The table lists the formation energy, net spin moment per atom and degree of spin polarisation near the Fermi level of 7 crystals of two elements. All values were calculated with PBEsol in Quantum ESPRESSO.

```
crystal  structure  formation energy (eV/atom)  net moment per atom (μB)  degree of spin polarisation (%)
Co3Ir        P-6m2                        0.07                       1.3                            13.10
Co3Rh2        Fmmm                        0.26                       1.3                            50.52
Ni2Pd        P-6m2                        0.11                       0.6                            80.43
CoCu5       P4/mmm                        0.07                       0.3                            49.87
TiAu2       I4/mmm                       -0.48                       0.1                            31.25
MnFe          R-3m                        0.03                       0.1                             6.90
NiCu3         R-3m                        0.00                       0.0                            10.56
```

The highest formation energy in the table belonged to Co3Rh2 (0.26 eV/atom), the lowest to TiAu2 (-0.48 eV/atom). A higher formation energy tended to go with a larger net spin moment per atom in this table. Not every pair followed it. Ni2Pd had a higher formation energy than Co3Ir (0.11 eV/atom against 0.07 eV/atom), but a net spin moment per atom of 0.6 μB, which was smaller than the 1.3 μB of Co3Ir. The 3 crystals that contain cobalt had a mean formation energy of 0.13 eV/atom, the others one of -0.08 eV/atom.